## Table of lattice parameter a and Drude plasma energy for crystals with the rock-salt structure

The following 14 crystals with the rock-salt structure were calculated with LDA, using VASP. For each crystal the table shows the lattice parameter a and Drude plasma energy.

| crystal | a (Å) | Drude plasma energy (eV) |
|---|---|---|
| HfN | 4.4628 | 9.505 |
| ZrN | 4.5303 | 9.023 |
| TiN | 4.1765 | 8.009 |
| LuS | 5.2700 | 7.574 |
| YS | 5.4213 | 7.085 |
| ScS | 5.1080 | 6.886 |
| ZrB | 4.8367 | 6.852 |
| YSe | 5.6483 | 6.629 |
| LaTe | 6.3511 | 5.070 |
| TiC | 4.2654 | 3.544 |
| HfC | 4.5785 | 3.462 |
| ScP | 5.2081 | 3.362 |
| ZrC | 4.6481 | 3.218 |
| TiSi | 4.9981 | 2.587 |

Looking at the Drude plasma energy column, the largest value is 9.505 eV for HfN and the smallest is 2.587 eV for TiSi. In this table there is no clear relation between the Drude plasma energy and the lattice parameter a. Averaged over the 3 crystals that contain nitrogen, the Drude plasma energy is 8.846 eV. For the remaining crystals the mean is 5.115 eV.